The table lists the density and volume per atom of 7 crystals that contain silver, calculated with PET-OMat-S in UPET 0.3.1. The column of mean atomic mass is derived from the formula alone.

```
crystal              density (g/cm³)  volume per atom (Å³)  mean atomic mass (u)
ScAgO2 (P6_3/mmc)                5.4                  14.2                 46.21
La2CuAgSi2 (P-6m2)               6.2                  22.7                 84.23
Ag4Sb4Se7S (R3m)                 6.5                  23.9                 93.96
Al6Co3AgRu2 (P-3m1)              6.9                  13.1                 54.06
CuAg2 (I4/mmm)                   9.8                  15.8                 93.10
Co2AgSn (Heusler)                9.9                  14.5                 86.11
CuAgPtSn (F-43m)                12.0                  16.8                121.30
```

The volume per atom spans from 13.1 Å³ for Al6Co3AgRu2 to 23.9 Å³ for Ag4Sb4Se7S. In most cases, the mean atomic mass is higher where the volume per atom is larger. The trend does not hold for La2CuAgSi2 and CuAg2. Although the volume per atom of La2CuAgSi2 is larger (22.7 Å³ versus 15.8 Å³), its mean atomic mass, 84.23 u, is lower than that of CuAg2, 93.10 u.